## Calculated band gap, density and lattice parameter a for crystals of space group P3m1

The band gap, density and lattice parameter a of 12 crystals of space group P3m1 are tabulated below. I obtained them from calculations with PBE+D3(BJ), carried out in SIESTA. The column with the mean atomic mass comes from the formula alone.

```json
[
  {"crystal": "MgCdTe2", "band gap (eV)": 1.5, "density (g/cm³)": 4.754, "a (Å)": 4.59, "mean atomic mass (u)": 98},
  {"crystal": "MgCdTeS", "band gap (eV)": 0.7, "density (g/cm³)": 4.253, "a (Å)": 4.34, "mean atomic mass (u)": 74},
  {"crystal": "Cd7HgTe2S6", "band gap (eV)": 0.0, "density (g/cm³)": 5.514, "a (Å)": 4.24, "mean atomic mass (u)": 90},
  {"crystal": "CdHgS2", "band gap (eV)": 0.4, "density (g/cm³)": 6.031, "a (Å)": 4.19, "mean atomic mass (u)": 94},
  {"crystal": "SrGaSiH", "band gap (eV)": 0.3, "density (g/cm³)": 4.212, "a (Å)": 4.17, "mean atomic mass (u)": 47},
  {"crystal": "In4TeSe2S", "band gap (eV)": 0.3, "density (g/cm³)": 5.339, "a (Å)": 4.10, "mean atomic mass (u)": 97},
  {"crystal": "Mg2AsCl", "band gap (eV)": 1.4, "density (g/cm³)": 2.889, "a (Å)": 4.03, "mean atomic mass (u)": 40},
  {"crystal": "MgZn2CdS4", "band gap (eV)": 1.8, "density (g/cm³)": 3.741, "a (Å)": 3.95, "mean atomic mass (u)": 49},
  {"crystal": "Zn5CdS6", "band gap (eV)": 1.9, "density (g/cm³)": 4.348, "a (Å)": 3.84, "mean atomic mass (u)": 53},
  {"crystal": "Zn4S3O", "band gap (eV)": 1.0, "density (g/cm³)": 4.348, "a (Å)": 3.70, "mean atomic mass (u)": 47},
  {"crystal": "MgZnO2", "band gap (eV)": 1.9, "density (g/cm³)": 4.172, "a (Å)": 3.30, "mean atomic mass (u)": 30},
  {"crystal": "GeSiC2", "band gap (eV)": 1.6, "density (g/cm³)": 4.597, "a (Å)": 3.16, "mean atomic mass (u)": 31}
]
```

- Crystals with a larger lattice parameter a tend to have a higher mean atomic mass as well, though not in every case.
- Not every crystal fits. Compared with In4TeSe2S, MgCdTeS has a larger lattice parameter a (4.34 Å versus 4.10 Å) but a lower mean atomic mass (74 u versus 97 u).
- SrGaSiH and Zn5CdS6 do not follow the tendency either. With 4.17 Å against 3.84 Å, SrGaSiH has the larger lattice parameter a, but its mean atomic mass is lower, at 47 u compared with 53 u for Zn5CdS6.

I expect the PBE+D3(BJ) band gaps to be smaller than measured values, as is usual for this method. I cannot judge from these calculations whether each of these crystals can be made. Some exist only as calculated structures on paper.